Computed mean nearest-neighbour distance, effective hole mass and density for crystals that contain aluminium

Calculated with r2SCAN in VASP, the mean nearest-neighbour distance, effective hole mass and density of 10 crystals that contain aluminium are collected in the table below.

```json
[
  {"crystal": "LaTiAlPbO6 (P4/nmm)", "mean nearest-neighbour distance (Å)": 2.07, "hole mass (mₑ)": 0.978, "density (g/cm³)": 7.42},
  {"crystal": "AlGa2BN4 (Pm)", "mean nearest-neighbour distance (Å)": 1.75, "hole mass (mₑ)": 0.620, "density (g/cm³)": 5.01},
  {"crystal": "Al3Ga3In2As8 (C2)", "mean nearest-neighbour distance (Å)": 2.47, "hole mass (mₑ)": 0.170, "density (g/cm³)": 4.81},
  {"crystal": "CaZrAl2O6 (P4/mmm)", "mean nearest-neighbour distance (Å)": 1.97, "hole mass (mₑ)": 0.790, "density (g/cm³)": 4.80},
  {"crystal": "Al5GaSb5As (Pmm2)", "mean nearest-neighbour distance (Å)": 2.60, "hole mass (mₑ)": 0.261, "density (g/cm³)": 4.35},
  {"crystal": "Al5In3As4P4 (P1)", "mean nearest-neighbour distance (Å)": 2.43, "hole mass (mₑ)": 0.282, "density (g/cm³)": 3.99},
  {"crystal": "MgTiAl2O6 (P4/mmm)", "mean nearest-neighbour distance (Å)": 1.93, "hole mass (mₑ)": 0.710, "density (g/cm³)": 3.98},
  {"crystal": "Al3In3AsP5 (Cm)", "mean nearest-neighbour distance (Å)": 2.42, "hole mass (mₑ)": 0.338, "density (g/cm³)": 3.88},
  {"crystal": "AlGaTeS2 (P4_3)", "mean nearest-neighbour distance (Å)": 2.34, "hole mass (mₑ)": 1.707, "density (g/cm³)": 3.71},
  {"crystal": "Al6As5P (Pm)", "mean nearest-neighbour distance (Å)": 2.43, "hole mass (mₑ)": 0.282, "density (g/cm³)": 3.50}
]
```

Where the mean nearest-neighbour distance is larger, the effective hole mass is usually smaller. The tendency does not hold for AlGaTeS2 and AlGa2BN4. Of the two, AlGaTeS2 has the larger mean nearest-neighbour distance (2.34 Å against 1.75 Å), while its effective hole mass is larger: 1.707 mₑ against 0.620 mₑ.